## Films with (10-10) faces and their work function, mean nearest-neighbour distance and surface energy

This table collects calculated work function, mean nearest-neighbour distance and surface energy for 8 films with (10-10) faces, obtained with PBEsol as implemented in Quantum ESPRESSO 7.5.

```
crystal          crystal structure    film  work function (eV)  mean nearest-neighbour distance (Å)  surface energy (J/m²)
MgScPtSi(10-10)             P6_3mc  11.2 Å               3.344                                 2.56                   1.50
CoCuSn2(10-10)               P-3m1   6.9 Å               4.281                                 2.49                   1.22
CuAuSn2(10-10)               P-3m1  11.0 Å               4.398                                 2.64                   0.84
GaAgO2(10-10)                 R-3m   4.3 Å               5.560                                 1.97                   1.88
Ta2WN3(10-10)                P-62m   8.9 Å               4.665                                 2.01                   2.77
MnSb(10-10)              NiAs type  13.8 Å               4.621                                 2.67                   1.03
CrTe(10-10)              NiAs type  14.0 Å               4.535                                 2.77                   0.59
ZrV2N3(10-10)                P-3m1  10.5 Å               4.348                                 1.98                   2.16
```

Among these crystals, the largest mean nearest-neighbour distance belongs to CrTe(10-10), at 2.77 Å, and the smallest to GaAgO2(10-10), at 1.97 Å. There is a tendency for the mean nearest-neighbour distance to be smaller where the surface energy is higher. One case against the tendency: Ta2WN3(10-10), with a higher surface energy than GaAgO2(10-10) (2.77 J/m² against 1.88 J/m²), has a mean nearest-neighbour distance of 2.01 Å, which is larger than the 1.97 Å of GaAgO2(10-10).